Calculated work function and surface energy of films with (11-20) faces

For 7 films with (11-20) faces we have calculated the work function and surface energy with r2SCAN, using VASP 6.6.1, and the results are collected in the following table.

| crystal | crystal structure | film | work function (eV) | surface energy (J/m²) |
|---|---|---|---|---|
| HfBe2(11-20) | P6/mmm | 3.8 Å | 4.24 | 2.6 |
| Ag(11-20) | P6_3/mmc | 5.7 Å | 4.09 | 1.1 |
| AuPt(11-20) | WC type | 5.6 Å | 5.27 | 1.5 |
| Hf3N2(11-20) | R-3m | 6.4 Å | 3.25 | 2.7 |
| Ag2F(11-20) | CdI2 type | 5.9 Å | 4.62 | 0.8 |
| TiTaCN(11-20) | R3m | 9.2 Å | 3.54 | 3.1 |
| NaCu4S4(11-20) | P-3m1 | 7.5 Å | 4.93 | 0.5 |

The work function spans a range from 3.25 eV for Hf3N2(11-20) up to 5.27 eV for AuPt(11-20). Crystals with a higher surface energy tend to have a smaller work function, though the rule is not without exceptions. The tendency does not hold for AuPt(11-20) and Ag2F(11-20). Here the crystal with the higher surface energy, AuPt(11-20) (1.5 J/m² against 0.8 J/m²), has the larger work function: 5.27 eV against 4.62 eV.